**Table of band gap and electron affinity for films with (010) faces**

For 11 films with (010) faces, the band gap and electron affinity were calculated with MS2 using VASP, and the results are collected in the table below. These calculations start from structures that had already been relaxed with PBEsol.

```
crystal             crystal structure                     film  band gap (eV)  electron affinity (eV)
Ge2SiN4(010)                   P2_1/m                    7.6 Å          1.168                   4.863
B4PN3(010)                         Cm                    6.8 Å          2.473                   3.284
Li2MnO2F(010)                      Cc                   13.1 Å          0.621                   3.426
Si3GeC2(010)                       Cc                   10.1 Å          0.208                   4.755
ZrHfO4(010)                    P2_1/m                    3.4 Å          4.604                   2.769
HfSiO4(010)                      Cmmm                   16.3 Å          1.635                   5.588
SiGeO4(010)                      Cmmm                   12.3 Å          2.639                   5.363
SnS(010)                         Pnma                   10.0 Å          0.801                   4.243
SnPb5Se6(010)                    C2/m                   12.9 Å          0.644                   3.703
MgZn2SnO4(010)                      –  11 Å, Sn at the surface          2.073                   3.499
Al2GaIn3As3P3(010)                 Cm                    6.1 Å          0.628                   4.752
```

Sorting by electron affinity does not bring the band gap into any recognisable order.